Below you will find maximum atomic spin moments of 6 crystals of four elements. The numbers come from PBEsol calculations run in GPAW. The crystal structures had been relaxed beforehand with rVV10. The average atomic mass needs no calculation of this kind, since the formula fixes it.

```
crystal,mean atomic mass (u),max. spin moment of an atom (μB)
TaCrTe2Se2 (P-6m2),107.7,2.12
NbFeSe2S2 (P-6m2),61.8,1.72
TiSi3SnC3 (P3m1),35.9,0.17
VFeP2S6 (C2),36.1,2.96
NbFeTe2Se2 (P-6m2),93.6,1.96
ReWTe2Se2 (P3m1),130.5,0.48
```

Knowing the mean atomic mass of a crystal here tells you little about its maximum atomic spin moment.